Each row gives the calculated minimum optical phonon frequency and maximum atomic spin moment of one of 8 crystals of space group P4/mmm (PBE, VASP 6.6.1).

```
crystal,min. optical phonon at Γ (cm⁻¹),max. spin moment of an atom (μB)
HfCrN2,152.83,2.74
FeCu3,124.28,2.61
Na5CoSO2,77.95,1.76
MnFePd2,114.19,3.75
Ti2CoCu,105.25,0.80
AlFe2Co3,145.02,2.78
MnCrTe2,47.21,4.13
TiCrCN,172.50,2.20
```

Of all entries, TiCrCN has the highest minimum optical phonon frequency, at 172.50 cm⁻¹, while MnCrTe2 has the lowest, at 47.21 cm⁻¹. In this table, minimum optical phonon frequency and maximum atomic spin moment show no clear relation.